**Values of surface energy and mean nearest-neighbour distance in a set of films with (100) faces**

We calculated the surface energy and mean nearest-neighbour distance of 6 films with (100) faces with Tersoff, using LAMMPS, and list them in the following table.

```
crystal    crystal structure   film  surface energy (J/m²)  mean nearest-neighbour distance (Å)
SiO2(100)           P4_12_12  5.1 Å                   2.39                                 1.65
SiC(100)                Pmma  4.5 Å                   1.62                                 1.75
Si3C(100)               Fmm2  8.5 Å                   1.57                                 1.90
Si2C(100)               Imm2  4.8 Å                   1.70                                 1.92
Si5C(100)               Imm2  7.1 Å                   1.25                                 2.00
Si9C(100)               Imm2  7.3 Å                   1.25                                 2.12
```

The mean nearest-neighbour distance is usually smaller where the surface energy is higher. Si2C(100) runs against this trend: its surface energy is higher than that of SiC(100) (1.70 J/m² against 1.62 J/m²), yet its mean nearest-neighbour distance is larger (1.92 Å against 1.75 Å).